**Minimum optical phonon frequency, volume per atom and maximum zone-centre phonon frequency without LO shift of crystals of space group P3m1 that contain germanium**

For 12 crystals of space group P3m1 that contain germanium, the minimum optical phonon frequency, volume per atom and maximum zone-centre phonon frequency without LO shift were calculated with PBE. The program used was VASP. The table below shows the results.

```
crystal,min. optical phonon at Γ (cm⁻¹),volume per atom (Å³),"max. phonon at Γ, no LO shift (cm⁻¹)"
CdGePN,80.2,18.8,686.1
Si7GeC8,98.0,10.7,917.1
SrGaGeH,108.9,19.7,1089.2
SiGe5,53.7,23.2,378.7
CdGeAsN,71.4,20.2,655.3
SiGe3,56.1,22.9,378.9
ZnGeO2,53.6,15.6,514.8
GeSn2Pb,22.8,34.9,191.2
AuGe2SbTe5,-39.3,28.1,158.7
MgGeN2,157.2,12.3,790.7
CaGaGeH,135.0,17.9,1152.0
Si6GeSn5,35.7,26.8,442.6
```

In general, the maximum zone-centre phonon frequency without LO shift is lower where the volume per atom is larger, although there are exceptions. Compare SrGaGeH and ZnGeO2. SrGaGeH has the larger volume per atom, 19.7 Å³ against 15.6 Å³. Its maximum zone-centre phonon frequency without LO shift, however, is higher: 1089.2 cm⁻¹ against 514.8 cm⁻¹. GeSn2Pb has the largest volume per atom, 34.9 Å³. Si7GeC8 has the smallest, 10.7 Å³.

Densities from PBE are usually slightly lower than measured, because the calculated volumes are slightly larger. When a phonon frequency in the table is negative, read it as imaginary. A structure with imaginary frequencies is not stable in the form in which it was computed.